# Table of density, volume per atom and lattice parameter c for crystals of space group P6_3/mcm

The density, volume per atom and lattice parameter c reported here for 8 crystals of space group P6_3/mcm are calculated values. I obtained them with PBE+D3(BJ), as implemented in GPAW, and list them in the table. Unlike the other columns, the mean atomic mass is not a result of the calculations but is fixed by the formula.

| crystal | density (g/cm³) | volume per atom (Å³) | c (Å) | mean atomic mass (u) |
|---|---|---|---|---|
| RuBr3 | 5.452 | 25.9 | 5.8370 | 85.20 |
| MoBr3 | 4.981 | 28.0 | 5.9570 | 83.92 |
| HfCl3 | 4.653 | 25.4 | 5.9300 | 71.21 |
| TiBr3 | 4.364 | 27.4 | 5.8982 | 71.89 |
| Ba3C | 3.946 | 44.6 | 7.2614 | 106.00 |
| Ba3Ge | 3.777 | 53.3 | 7.5577 | 121.16 |
| Ba3Si | 3.433 | 53.2 | 7.5337 | 110.02 |
| ZrCl3 | 3.183 | 25.8 | 5.9950 | 49.39 |

The calculated lattice parameter c is smallest for RuBr3, with 5.8370 Å, and largest for Ba3Ge, with 7.5577 Å. As a rule, though not without exception, a crystal with a larger volume per atom also has a larger lattice parameter c here. I find a departure from this tendency in RuBr3 and HfCl3. The volume per atom is 25.9 Å³ for RuBr3 and 25.4 Å³ for HfCl3, so it is larger for RuBr3, yet the lattice parameter c of RuBr3, 5.8370 Å, is smaller than the 5.9300 Å of HfCl3.